Calculated quantities: mean nearest-neighbour distance and density. Set: 18 crystals of space group P4/mmm. Method: EAM. Program: LAMMPS.

| crystal | mean nearest-neighbour distance (Å) | density (g/cm³) |
|---|---|---|
| Ag2AuPt3 | 2.7484 | 17.5 |
| WMo5 | 2.7307 | 11.7 |
| CuPt2W | 2.6926 | 18.0 |
| Fe4Co5Ni | 2.4490 | 8.5 |
| FeAgPd6 | 2.7046 | 11.4 |
| Al5Cu | 2.7792 | 3.5 |
| WMo | 2.7365 | 14.7 |
| PtMo | 2.7585 | 15.3 |
| PdPt | 2.7435 | 17.0 |
| Fe3Ni2 | 2.5208 | 8.3 |
| Al6CuPt | 2.7620 | 5.7 |
| CoNi6Cu | 2.4922 | 8.9 |
| Fe7Co4Ni3 | 2.4580 | 8.3 |
| TaMo3 | 2.7533 | 12.1 |
| Al5Ag | 2.8561 | 4.0 |
| MgAl | 2.9432 | 2.3 |
| CoNiPd2 | 2.6364 | 10.4 |
| CoCu3 | 2.5312 | 8.9 |

Mean nearest-neighbour distance and density do not follow each other in any evident way here. Of all entries, CuPt2W has the highest density, 18.0 g/cm³, and MgAl the lowest, 2.3 g/cm³.

The mean nearest-neighbour distance is almost equal for CuPt2W (2.6926 Å) and FeAgPd6 (2.7046 Å). The density, however, differs clearly: 18.0 g/cm³ against 11.4 g/cm³. For the subset of 4 crystals that contain aluminium, the average density is 3.9 g/cm³. The complementary subset averages 12.2 g/cm³.